## Summary: density and density of states near the Fermi level of crystals of two elements

I calculated the density and density of states near the Fermi level of 10 crystals of two elements with rVV10, using VASP 6.6.1, and the values are collected below.

```
crystal,structure,density (g/cm³),DOS within 0.2 eV of the Fermi level (states/eV per atom)
TaNb,CsCl type,12.2,1.49
PtSi,Pnma,11.6,0.25
PtSe2,CdI2 type,8.9,0.23
FeCo2,P-3m1,8.5,1.04
TiNb,CsCl type,6.6,2.11
PbS2,R-3m,6.2,0.51
V3Si,Pm-3n,5.7,1.57
WSe3,ReO3 type,5.6,0.76
Se2C,CdI2 type,5.3,0.70
Ge2Te,Cmcm,5.1,0.16
```

There is no clear pattern connecting the density of states near the Fermi level with the density in these data. The density hardly separates V3Si (5.7 g/cm³) from WSe3 (5.6 g/cm³), but the density of states near the Fermi level does, at 1.57 states/eV per atom and 0.76 states/eV per atom.